Band gap, effective hole mass and lattice parameter a for crystals of space group I-4 that contain nitrogen

Calculated values of band gap, effective hole mass and lattice parameter a are reported here for 6 crystals of space group I-4 that contain nitrogen. They were obtained with SIESTA at the optB88-vdW level. The mean atomic mass listed in the table is not a calculated quantity but follows directly from the chemical formula.

```
crystal    band gap (eV)  hole mass (mₑ)  mean atomic mass (u)  a (Å)
Cd2SiGeN4          1.190             1.1                  47.7   4.93
Zn2GaPN4           2.476             1.0                  35.9   4.53
ScZn2PN4           2.381             1.4                  32.8   4.53
Ba2SiGeN4          2.416             1.2                  53.9   5.80
Zn2AlPN4           3.055             1.2                  30.6   4.49
Sr2SiGeN4          3.266             1.4                  41.5   5.62
```

There is a broad tendency for the lattice parameter a to increase with the mean atomic mass: entries with a higher mean atomic mass mostly show a larger lattice parameter a. The trend does not hold for Cd2SiGeN4 and Sr2SiGeN4. The mean atomic mass is higher for Cd2SiGeN4 (47.7 u) than for Sr2SiGeN4 (41.5 u), but the lattice parameter a of Cd2SiGeN4, 4.93 Å, is smaller than the 5.62 Å of Sr2SiGeN4. Ba2SiGeN4 shows the largest lattice parameter a of all entries, 5.80 Å. At the other end of the range lies Zn2AlPN4, with 4.49 Å.